Using MACE 0.3.16 with MACE-MPA-0, I calculated the mean nearest-neighbour distance and density of 12 crystals that contain magnesium, as listed below. The mean atomic mass was derived from the formula rather than from the runs.

| crystal | structure | mean nearest-neighbour distance (Å) | mean atomic mass (u) | density (g/cm³) |
|---|---|---|---|---|
| MgCdNF | P3m1 | 2.06 | 42 | 4.36 |
| MgHg4O5 | R3m | 2.16 | 91 | 8.77 |
| Mg2ScTa | Pmm2 | 2.92 | 69 | 5.54 |
| SrMgO2 | Cmcm | 2.14 | 36 | 4.16 |
| MgZn2CdTe4 | Cm | 2.73 | 97 | 4.93 |
| MgGa2SnN4 | Pm | 1.98 | 42 | 5.38 |
| Li3Mg2 | C2/m | 2.96 | 14 | 1.11 |
| MgIn2GeO6 | P4/mmm | 2.01 | 42 | 6.19 |
| MgCdSe2 | I-42d | 2.62 | 74 | 4.28 |
| Sr2MgCd3Bi2Sb2 | Cm | 3.03 | 120 | 6.20 |
| Li2MgPbAsPO8 | P3 | 1.80 | 34 | 4.83 |
| K2MgF4 | I4/mmm | 2.22 | 25 | 2.70 |

The lowest density belonged to Li3Mg2 (1.11 g/cm³) and the highest density to MgHg4O5 (8.77 g/cm³). There was a general tendency for a higher density to go with a higher mean atomic mass.

MgGa2SnN4 and MgCdSe2 did not fit this. The density of MgGa2SnN4 was higher (5.38 g/cm³ against 4.28 g/cm³), but its mean atomic mass was lower, 42 u against 74 u. Although the atoms of MgCdSe2 were heavier on average, its density was lower than that of MgGa2SnN4. The volume per atom explained this: 28.578 Å³ for MgCdSe2 compared with 13.062 Å³ for MgGa2SnN4. Since density is mass over that volume, the extra room outweighed the heavier atoms. Another exception was MgIn2GeO6. Its density of 6.19 g/cm³ was higher than the 4.93 g/cm³ of MgZn2CdTe4, but its mean atomic mass, 42 u, was lower than the 97 u of MgZn2CdTe4. MgIn2GeO6 had the lighter atoms, yet MgZn2CdTe4 was less dense. The reason was the larger volume per atom of MgZn2CdTe4, 32.776 Å³ compared with 11.331 Å³, since density is the mean atomic mass divided by the volume per atom. Similar density did not mean similar mean atomic mass here: MgIn2GeO6 and Sr2MgCd3Bi2Sb2 had 6.19 g/cm³ and 6.20 g/cm³, but 42 u and 120 u. Averaged over the 4 crystals that contain oxygen, the density was 5.99 g/cm³. For the others the mean was 4.31 g/cm³.